# Crystals that contain nitrogen: band gap and electronic permittivity

The data cover 8 crystals that contain nitrogen. Their band gap and electronic permittivity were computed in the unnamed plane-wave code at the r2SCAN level. Before these calculations, all structures were relaxed with PBE.

| crystal | band gap (eV) | electronic relative permittivity |
|---|---|---|
| Si3N4 (P31c) | 5.269 | 4.0 |
| Si3Ge3N8 (P-6) | 3.478 | 4.4 |
| Al3Ga2InN6 (P1) | 2.682 | 5.1 |
| Si3Ge3N8 (Imm2) | 2.568 | 5.7 |
| SrCaNCl (R3m) | 2.473 | 4.3 |
| HfGe5N8 (Pm) | 1.948 | 5.2 |
| Hf3Si3N8 (Imm2) | 1.676 | 6.7 |
| Zr3Ge3N8 (R3) | 1.506 | 6.7 |

In most cases, the crystal with the larger band gap has the lower electronic permittivity. Some pairs break this pattern. Against the trend, the electronic permittivity of Al3Ga2InN6 is higher than that of SrCaNCl, at 5.1 against 4.3. This holds although the band gap of Al3Ga2InN6 is larger, at 2.682 eV against 2.473 eV. Split the table by whether the crystals contain silicon. The 4 that do have a mean band gap of 3.248 eV. The others average 2.152 eV.